## Calculated effective hole mass and volume per atom for crystals that contain caesium

Calculations with PBEsol in VASP 6.6.1 provide the effective hole mass and volume per atom of the 10 crystals that contain caesium compiled below.

```
crystal      structure  hole mass (mₑ)  volume per atom (Å³)
Cs5Rb6NaO12       Pmm2            3.62                22.914
CsRb7O4          P-43m            2.87                25.674
Cs3RbSe6            Cm            1.49                35.157
CsKPb2Cl6       P4/mmm            0.18                35.183
Cs2TeCl6         Fm-3m            2.10                31.489
Cs2ScAgCl6       P-3m1            5.41                28.646
Cs2ZnPbBr6      P4/mmm            0.19                35.080
CsCuS2            Cmcm            2.26                33.930
Cs2Pb2I3Cl3      P-4m2            0.16                42.504
Cs4SnTe3S          R3m            1.69                45.570
```

In most cases, the volume per atom is smaller where the effective hole mass is larger. Cs4SnTe3S and CsKPb2Cl6 run counter to this trend. The effective hole mass is 1.69 mₑ for Cs4SnTe3S and 0.18 mₑ for CsKPb2Cl6, whereas the volume per atom is 45.570 Å³ and 35.183 Å³, so that the volume per atom of Cs4SnTe3S is larger despite its larger effective hole mass. Averaged over the 3 crystals that contain rubidium, the volume per atom is 27.915 Å³. For the remaining crystals, the mean is 36.057 Å³. With 45.570 Å³, Cs4SnTe3S shows the largest volume per atom of the crystals listed, whereas Cs5Rb6NaO12 shows the smallest volume per atom, 22.914 Å³.